# Overview of substitution energy and gap between filled and empty levels in point defects in crystals that contain tungsten

The substitution energy and gap between filled and empty levels shown here for 8 point defects in crystals that contain tungsten come from PBE calculations run in VASP.

<table>
<tr><th>crystal</th><th>crystal structure</th><th>defect</th><th>substitution energy (eV)</th><th>gap between filled and empty levels (eV)</th></tr>
<tr><td>Ca2WMoO8</td><td>I-4</td><td>Zn-doped, cell of 24 atoms</td><td>5.41</td><td>3.133</td></tr>
<tr><td>BaWO4</td><td>I4_1/a</td><td>Pb-doped, cell of 24 atoms</td><td>4.46</td><td>4.207</td></tr>
<tr><td>Li2HfWO6</td><td>R3</td><td>V-doped, cell of 40 atoms</td><td>3.77</td><td>0.310</td></tr>
<tr><td>ZnWO4</td><td>P2/c</td><td>Cu-doped, cell of 24 atoms</td><td>2.23</td><td>0.000</td></tr>
<tr><td>WSi2</td><td>P6_222</td><td>In-doped, cell of 27 atoms</td><td>2.04</td><td>0.000</td></tr>
<tr><td>WSiO4</td><td>I-4m2</td><td>Sb-doped, cell of 24 atoms</td><td>0.73</td><td>0.243</td></tr>
<tr><td>Li2TiWO6</td><td>R3</td><td>Ta-doped, cell of 40 atoms</td><td>-0.04</td><td>0.000</td></tr>
<tr><td>WMoSi4</td><td>P2</td><td>Nb-doped, cell of 36 atoms</td><td>-0.93</td><td>0.000</td></tr>
</table>

Gap between filled and empty levels and substitution energy tend to rise together here: a higher substitution energy mostly comes with a larger gap between filled and empty levels. Not every pair follows this. For Cu-doped ZnWO4, the substitution energy is higher than for Sb-doped WSiO4 (2.23 eV against 0.73 eV), but the gap between filled and empty levels is smaller (0.000 eV against 0.243 eV). Gap between filled and empty levels averages 0.081 eV among the 3 crystals that contain silicon and 1.530 eV among the others. All defects are taken as neutral, with energies referred to atoms exchanged with the pure elements.